Elastic constant C12 and minimum optical phonon frequency of crystals of space group P31m

Calculated elastic constant C12 and minimum optical phonon frequency for 9 crystals of space group P31m. Method SevenNet-l3i5, program SevenNet. The mean atomic mass column comes from the formula, not from the calculations.

| crystal | C12 (GPa) | min. optical phonon at Γ (cm⁻¹) | mean atomic mass (u) |
|---|---|---|---|
| In6Sb3As2P | 33.1 | 42 | 102.92 |
| Ga5InAs6 | 37.2 | 61 | 76.08 |
| In6AsN5 | 82.0 | 68 | 69.49 |
| Rb3As5O9 | 11.8 | 42 | 45.59 |
| K3As5O9 | 13.7 | 42 | 37.41 |
| Sc6AsN5 | 106.5 | 113 | 34.56 |
| Sc5AlN6 | 145.3 | 170 | 27.98 |
| Si5SnC6 | 144.0 | 176 | 27.60 |
| Al5GaN6 | 132.3 | 201 | 24.06 |

Crystals that contain arsenic: 6, mean minimum optical phonon frequency 61 cm⁻¹. All others: mean 182 cm⁻¹. In most rows a higher elastic constant C12 goes with a higher minimum optical phonon frequency. Exception: Sc5AlN6 has the higher elastic constant C12 (145.3 GPa vs 132.3 GPa for Al5GaN6), but its minimum optical phonon frequency is lower (170 cm⁻¹ vs 201 cm⁻¹).